# Maximum atomic spin moments of crystals of space group Cmmm

This table gives calculated maximum atomic spin moments for 19 crystals of space group Cmmm. The calculations used r2SCAN and were run in VASP. The crystal structures were relaxed beforehand with PBE+U. No calculation was needed for the mean atomic mass. It is fixed by each formula.

```
crystal      max. spin moment of an atom (μB)  mean atomic mass (u)
Mn2Cu3AgF12                               4.4                    35
RbMn2F7                                   3.8                    33
Li5FeF8                                   4.3                    17
K2MgFeF6                                  3.7                    27
La4NiAgO8                                 1.3                    61
Cs6VSiF14                                 1.0                    52
Ba2MnCu2O5                                4.2                    54
MnFe2O3                                   4.5                    36
K4Zn3CoF12                                2.8                    32
Rb4MgNi3F12                               1.8                    39
La4VAgO8                                  1.7                    60
Ba2Ni2CuO5                                1.5                    54
Ba4VFeO8                                  4.1                    56
KFe2F7                                    4.2                    28
Ba4TaFeO8                                 4.1                    65
Sr5Ti4CrO15                               2.1                    37
MnPdPt2O6                                 4.5                    65
Ca2CrCu2O5                                3.4                    34
Cr2FePtO6                                 4.1                    45
```

Crystals that contain nickel (3 of them) average 1.5 μB in maximum atomic spin moment, against 3.6 μB for the remainder. In this set, the mean atomic mass and the maximum atomic spin moment seem to vary independently of each other.